Let me start with what is in the table: 8 films that contain aluminium and their mean nearest-neighbour distance and surface energy, each value from a UPET calculation with PET-OMat-S.

| crystal | crystal structure | film | mean nearest-neighbour distance (Å) | surface energy (J/m²) |
|---|---|---|---|---|
| AlBPN(11-20) | P3m1 | 9.5 Å | 1.73 | 1.226 |
| TaAlO4(110) | C2/m | 10.9 Å | 1.85 | 0.868 |
| AlCu(10-10) | R-3m | 6.3 Å | 2.50 | 1.052 |
| Al4CuRu(100) | I422 | 11.9 Å | 2.52 | 1.565 |
| Al3NiRhIr(110) | P4mm | 6.3 Å | 2.53 | 1.673 |
| AlWAs(110) | I4mm | 4.6 Å | 2.56 | 1.408 |
| Al2CuRh(110) | P4/mmm | 4.2 Å | 2.57 | 1.382 |
| TaAlRu2(110) | Heusler | 6.5 Å | 2.63 | 2.634 |

Most of the time, the crystal with the higher surface energy is also the one with the larger mean nearest-neighbour distance. One exception is Al4CuRu(100) against Al2CuRh(110): Al4CuRu(100) has the higher surface energy (1.565 J/m² against 1.382 J/m²), yet its mean nearest-neighbour distance is smaller, 2.52 Å against 2.57 Å. If we look down the surface energy column, TaAlRu2(110) has the highest surface energy, 2.634 J/m², while TaAlO4(110) has the lowest surface energy, 0.868 J/m².